# Table of band gaps: crystals of four elements

I computed the band gaps for 12 crystals of four elements with HSE06, using VASP 6.6.1, and collect the results in the following table. Before these calculations, I relaxed the crystal structures with PBE. Unlike the other columns, the mean atomic mass comes from the formula and not from any calculation.

```
crystal             band gap (eV)  mean atomic mass (u)
BaSrZr2Te6 (P-6m2)          0.000                   117
Ga2In2SbN3 (Amm2)           0.000                    67
Na2Ca2SbAs (Pmm2)           0.000                    54
Pb5Te3SeS (I4mm)            0.912                   153
YAl2InN4 (Cmmm)             1.904                    39
BaTiSO2 (Pm)                2.789                    50
KScPBr (R3m)                3.075                    49
YAl2GaN4 (P3m1)             3.207                    34
Li3PSeS3 (Ama2)             3.516                    28
ZrHf2TiO8 (P-1)             3.976                    52
Ca2TiSnO6 (R3m)             4.603                    34
La2ScAlO6 (R-3)             6.192                    45
```

Split into two groups, the table gives a mean band gap of 4.390 eV for the 4 crystals that contain oxygen and 1.577 eV for all others. The mean atomic mass and the band gap tend to move in opposite directions: where the mean atomic mass is higher, the band gap is mostly smaller. The tendency does not hold for ZrHf2TiO8 and YAl2InN4: although the mean atomic mass of ZrHf2TiO8 (52 u) is higher than that of YAl2InN4 (39 u), the band gap of ZrHf2TiO8 (3.976 eV) is larger than that of YAl2InN4 (1.904 eV).